Calculated with PET-OMat-S in UPET, the formation energy, density and volume per atom of 8 crystals of the Cu3Au type are collected in the table below. No calculation enters the mean atomic mass, which the formula alone fixes.

| crystal | formation energy (eV/atom) | density (g/cm³) | volume per atom (Å³) | mean atomic mass (u) |
|---|---|---|---|---|
| GdTl3 | −0.2944 | 11.5 | 27.9 | 192.60 |
| LaPt3 | −0.8514 | 15.8 | 19.0 | 181.04 |
| Ti3Cu | −0.0005 | 5.5 | 15.7 | 51.79 |
| Ti3Co | −0.0219 | 5.5 | 15.2 | 50.63 |
| CoPt3 | −0.0694 | 18.3 | 14.6 | 161.04 |
| CoPd3 | 0.0372 | 10.9 | 14.4 | 94.55 |
| Fe3Pd | 0.0675 | 8.8 | 12.9 | 68.49 |
| CoNi3 | 0.0109 | 9.0 | 10.8 | 58.75 |

In most pairs, the crystal with the higher formation energy has the smaller volume per atom. The tendency fails for Ti3Cu and CoPt3. Although Ti3Cu has the higher formation energy, −0.0005 eV/atom against −0.0694 eV/atom, its volume per atom of 15.7 Å³ is larger than the 14.6 Å³ of CoPt3. Down the group, the volume per atom rises without a break: CoNi3 10.8 Å³, CoPd3 14.4 Å³, CoPt3 14.6 Å³.